## Calculated Fermi velocity, minimum optical phonon frequency and lattice parameter a for crystals of space group Fd-3m

Collected here are 11 crystals of space group Fd-3m together with their Fermi velocity, minimum optical phonon frequency and lattice parameter a, as calculated in Quantum ESPRESSO with PBEsol.

```
crystal  mean Fermi velocity (×10⁵ m/s)  min. optical phonon at Γ (cm⁻¹)  a (Å)
LiGa                               5.04                           175.17   6.15
LiIn                               5.82                           132.52   6.77
TaW                                6.86                           166.48   6.41
NbW                                7.68                           172.74   6.40
LiZn                              10.20                           151.27   6.04
MgZn                              11.52                           103.04   6.49
MgCd                              12.04                            96.38   6.91
CdCu                              13.62                           111.63   6.27
ZnAu                              14.25                           101.38   6.29
CdAg                              14.89                           104.70   6.62
ZnCd                              15.06                            81.25   6.61
```

The Fermi velocity ranges from 5.04 ×10⁵ m/s for LiGa up to 15.06 ×10⁵ m/s for ZnCd. The Fermi velocity and the minimum optical phonon frequency largely run against each other: a higher Fermi velocity usually comes with a lower minimum optical phonon frequency. Not every pair fits, however. Compared with MgCd, CdAg has the higher Fermi velocity, 14.89 ×10⁵ m/s against 12.04 ×10⁵ m/s, and still its minimum optical phonon frequency of 104.70 cm⁻¹ is higher than the 96.38 cm⁻¹ of MgCd. Another counterexample follows from comparing NbW with LiIn. Although the Fermi velocity of NbW is higher (7.68 ×10⁵ m/s against 5.82 ×10⁵ m/s), the minimum optical phonon frequency of NbW is higher, with 172.74 cm⁻¹ compared with 132.52 cm⁻¹ for LiIn. Among the crystals, 4 contain cadmium. Their Fermi velocity averages 13.90 ×10⁵ m/s, while that of the others averages 8.77 ×10⁵ m/s.